The table below lists the density and formation energy of 9 crystals of space group C2/m that contain sulfur, which I calculated with PBEsol in the unnamed code. The mean atomic mass was derived from the formula rather than from the runs.

```
crystal       density (g/cm³)  formation energy (eV/atom)  mean atomic mass (u)
Ge8Te4Se3S                6.1                       -0.16                    85
Sn8Te4Se3S                6.4                       -0.36                   108
Pb8Te4Se3S                8.3                       -0.45                   152
Cd3Se2S                   6.8                       -0.50                    88
Zn6SeS5                   5.4                       -0.53                    53
GaInS3                    4.4                       -0.53                    56
Mg2Zn2SiGeS8              3.4                       -0.72                    38
Sc6As2S                   4.2                       -1.15                    50
Sr3Nb2S7                  4.1                       -1.54                    56
```

Crystals with a higher mean atomic mass mostly had a higher density as well. Sr3Nb2S7 and Zn6SeS5 did not fit this. The mean atomic mass of Sr3Nb2S7 was higher (56 u against 53 u), but its density was lower, 4.1 g/cm³ against 5.4 g/cm³. Zn6SeS5 had the lighter atoms, yet Sr3Nb2S7 was less dense. The reason was the larger volume per atom of Sr3Nb2S7, 22.96 Å³ compared with 16.22 Å³, since density is the mean atomic mass divided by the volume per atom. Down one group, the density increased at each step, as the series Ge8Te4Se3S 6.1 g/cm³, Sn8Te4Se3S 6.4 g/cm³, Pb8Te4Se3S 8.3 g/cm³ showed. Whether all of these crystals can be made was not something the calculations could show, and a few exist only on paper.